**Computed density, c-axis Drude plasma energy and lattice parameter a for crystals of space group R-3m that contain ruthenium**

Here are the calculated density, c-axis Drude plasma energy and lattice parameter a of 6 crystals of space group R-3m that contain ruthenium. Method: PBEsol, run in VASP.

```
crystal  density (g/cm³)  c-axis Drude plasma energy (eV)  a (Å)
NiCuRu2           10.933                              4.6   2.60
NiAgRu2           11.374                              4.5   2.66
CoRu3             11.823                              7.3   2.63
Ru                12.572                              5.4   2.69
RhRu3             12.586                              8.0   2.66
IrRu3             15.187                              9.0   2.67
```

Of all crystals here, IrRu3 has the highest c-axis Drude plasma energy (9.0 eV) and NiAgRu2 the lowest c-axis Drude plasma energy (4.5 eV). The c-axis Drude plasma energy and the density mostly go together: a higher c-axis Drude plasma energy usually means a higher density. NiCuRu2 is an exception. Its c-axis Drude plasma energy is higher than that of NiAgRu2 (4.6 eV against 4.5 eV), but its density is lower (10.933 g/cm³ against 11.374 g/cm³). The c-axis Drude plasma energy goes up with each step down the group. The values are CoRu3 7.3 eV, RhRu3 8.0 eV, IrRu3 9.0 eV.